This table summarises the densities of states near the Fermi level of 15 crystals that contain selenium. The values are not measured but were calculated with PBE in GPAW. Relaxation of the crystal structures was carried out in advance with PBEsol. The mean atomic mass given in the table is not a result of the calculations but follows directly from the formula.

| crystal | structure | mean atomic mass (u) | DOS within 0.2 eV of the Fermi level (states/eV per atom) |
|---|---|---|---|
| WSiSe5 | I4mm | 86.68 | 0.402 |
| WSe3 | Imma | 105.19 | 0.542 |
| In2Sb2Te4SeS | Imm2 | 109.46 | 0.352 |
| GeTeSe4 | Cmmm | 86.02 | 0.611 |
| GaAgSeO | R3m | 68.14 | 0.238 |
| Hg3SeS2 | P-3m1 | 124.14 | 0.404 |
| Bi2TeSe | R-3m | 156.13 | 0.523 |
| Cd3Te2Se | P-3m1 | 111.90 | 0.333 |
| Na6GeSe | P-6m2 | 36.19 | 0.272 |
| CoSe | NiAs type | 68.95 | 0.903 |
| TaSbSe5 | I4mm | 99.65 | 0.433 |
| SnTeSe | P3m1 | 108.43 | 0.492 |
| AuSe | C2/m | 137.97 | 0.158 |
| CdSnPbSe3 | I4mm | 112.54 | 0.064 |
| AuBiSe2 | P3m1 | 140.97 | 0.256 |

The table offers no clear connection between the mean atomic mass of a crystal and its density of states near the Fermi level.